For 14 crystals that contain tungsten the table gives mean nearest-neighbour distance and Fermi velocity, each value calculated at the vdW-DF-cx level with SIESTA.

| crystal | structure | mean nearest-neighbour distance (Å) | mean Fermi velocity (×10⁵ m/s) |
|---|---|---|---|
| TaRhWMo | F-43m | 2.732 | 3.1 |
| TaIrWMo | F-43m | 2.737 | 3.6 |
| WN | wurtzite | 1.999 | 3.6 |
| TaRuWMo | F-43m | 2.726 | 4.0 |
| WSiC2 | P-4m2 | 1.957 | 4.1 |
| TaWGe | P3m1 | 2.662 | 4.7 |
| TaWSi | P3m1 | 2.566 | 5.3 |
| WN | C2/m | 2.079 | 6.1 |
| TaWN | P3m1 | 2.146 | 6.3 |
| NbW | Cmme | 2.743 | 6.4 |
| TaWC | P3m1 | 2.144 | 6.7 |
| TaNbW2 | Pmmm | 2.780 | 6.8 |
| WN | WC type | 2.194 | 7.2 |
| WMo2 | Fmmm | 2.723 | 7.3 |

In this table the mean nearest-neighbour distance and the Fermi velocity don't show any clear relation to each other. For TaIrWMo and WMo2 the mean nearest-neighbour distance barely differs (2.737 Å, 2.723 Å), whereas the Fermi velocity clearly does (3.6 ×10⁵ m/s, 7.3 ×10⁵ m/s).